## Calculated elastic constant C44 and elastic constant C12 of crystals of space group I4/mmm

Calculations with MACE-MPA-0 in MACE provide the elastic constant C44 and elastic constant C12 of the 10 crystals of space group I4/mmm gathered in the table below.

```
crystal,C44 (GPa),C12 (GPa)
Nb3Au4,55,189.4
Al3Ru4Mo,128,160.3
Y2CuO4,26,147.6
Al2CoRu,129,102.2
YGaIn2N4,106,95.1
Ni3Cu4,98,56.8
HfMn4Al8,66,44.2
Y2InSn5,26,30.3
Mn5Fe3,141,25.6
Ba2TiTe4,13,18.6
```

The elastic constant C12 and the elastic constant C44 of these crystals do not appear to be related in any clear way.